Table of band gap and net spin moment per atom for films that contain oxygen

For 8 films that contain oxygen, the band gap and net spin moment per atom were calculated with HSEsol, using the unnamed code, and are collected in the following table. The crystal structures had been relaxed with PBEsol before these calculations were made.

| crystal | crystal structure | film | band gap (eV) | net moment per atom (μB) |
|---|---|---|---|---|
| GdNbO4(001) | I4_1/a | 8.3 Å | 5.21 | 1.167 |
| NiWO4(001) | P2/c | 7.3 Å | 3.10 | 0.333 |
| MoO2(111) | – | 8 Å, O at the surface | 2.23 | 0.667 |
| Sr2Fe2Se2OF2(100) | I4/mmm | 4.0 Å | 1.77 | 0.889 |
| Ti9Se4O14(110) | – | 12 Å, Se at the surface | 0.00 | 0.096 |
| Ti2Nb2SO7(100) | – | 13 Å, S at the surface | 0.00 | 0.084 |
| La2Co2Se2O3(100) | I4/mmm | 4.0 Å | 0.00 | 0.533 |
| VO2(100) | rutile | 11.3 Å | 0.00 | 0.333 |

The net spin moment per atom ranges from 0.084 μB for Ti2Nb2SO7(100) to 1.167 μB for GdNbO4(001). The band gap and the net spin moment per atom broadly rise together: the crystals with a larger band gap mostly have a larger net spin moment per atom. An exception is seen with NiWO4(001) and Sr2Fe2Se2OF2(100): NiWO4(001) has the larger band gap (3.10 eV against 1.77 eV), yet its net spin moment per atom (0.333 μB) is smaller than that of Sr2Fe2Se2OF2(100) (0.889 μB).